Results for crystals of space group Cc that contain oxygen: longitudinal speed of sound and Debye temperature

This table gives calculated values of the longitudinal speed of sound and Debye temperature for 15 crystals of space group Cc that contain oxygen. All calculations were carried out with MACE-MPA-0 in MACE.

```
crystal,longitudinal speed of sound (km/s),elastic Debye temperature (K)
SnSiO4,3.725,277
GeCO4,4.891,384
Mg2HfSiO6,5.769,462
SiGeCSO,5.334,409
Ge2PNO,4.789,358
YNbMn2O6,5.431,318
ZrSiN2O,7.059,448
HfGeN2O,3.622,259
YNbZn2O6,5.460,332
YMg2PO6,6.433,469
ScBS2O,7.068,511
TiGeN2O,5.456,404
ScBSO2,7.485,541
Si2CSO,6.547,535
Lu4NbAlO10,4.538,339
```

There is a general tendency for the longitudinal speed of sound to rise with the Debye temperature: a higher Debye temperature mostly goes with a higher longitudinal speed of sound. Compare GeCO4 with YNbZn2O6: GeCO4 has the higher Debye temperature (384 K against 332 K) but the lower longitudinal speed of sound (4.891 km/s against 5.460 km/s). Comparing Ge2PNO with YNbMn2O6 gives another counter-example: the Debye temperature of Ge2PNO is 358 K and that of YNbMn2O6 is 318 K, so Ge2PNO has the higher Debye temperature, but its longitudinal speed of sound is lower, at 4.789 km/s against 5.431 km/s. The longitudinal speed of sound ranges from 3.622 km/s for HfGeN2O to 7.485 km/s for ScBSO2. Of the crystals in the table, 4 contain sulfur. Their mean longitudinal speed of sound is 6.608 km/s, whereas that of the rest is 5.198 km/s.